### Calculated surface energy and mean nearest-neighbour distance for films with (0001) faces

For this comparison I took 13 films with (0001) faces and calculated their surface energy and mean nearest-neighbour distance with EAM, using LAMMPS.

| crystal | crystal structure | film | surface energy (J/m²) | mean nearest-neighbour distance (Å) |
|---|---|---|---|---|
| Fe3Ni2(0001) | R-3m | 12.3 Å | 2.0 | 2.430 |
| Al3Ni2(0001) | P-3m1 | 9.7 Å | 1.4 | 2.433 |
| Co(0001) | hcp | 14.1 Å | 2.3 | 2.475 |
| Co3W(0001) | P6_3/mmc | 6.1 Å | 2.0 | 2.480 |
| Cu(0001) | hcp | 12.5 Å | 1.2 | 2.533 |
| WMo3(0001) | R-3m | 3.6 Å | 2.9 | 2.586 |
| Re(0001) | P6_3/mmc | 15.7 Å | 2.2 | 2.729 |
| Zr2Ta3(0001) | R-3m | 4.9 Å | 1.9 | 2.777 |
| Al(0001) | hcp | 7.0 Å | 0.8 | 2.818 |
| Au(0001) | hcp | 17.1 Å | 0.8 | 2.836 |
| Ag(0001) | hcp | 7.2 Å | 0.6 | 2.866 |
| Mg(0001) | hcp | 20.6 Å | 0.4 | 3.159 |
| Pb(0001) | hcp | 11.7 Å | 0.3 | 3.437 |

The mean nearest-neighbour distance and the surface energy largely move against each other: the larger the one, the lower the other, as a rule. WMo3(0001) and Al3Ni2(0001) break the pattern. With 2.586 Å, WMo3(0001) has the larger mean nearest-neighbour distance (against 2.433 Å for Al3Ni2(0001)), while its surface energy of 2.9 J/m² is higher than the 1.4 J/m² of Al3Ni2(0001). Likewise, Co(0001) has a larger mean nearest-neighbour distance than Fe3Ni2(0001) (2.475 Å and 2.430 Å), while the surface energy of Co(0001), 2.3 J/m², is higher than the 2.0 J/m² of Fe3Ni2(0001). Of all the crystals in the table, WMo3(0001) has the highest surface energy, 2.9 J/m². The lowest surface energy, 0.3 J/m², belongs to Pb(0001).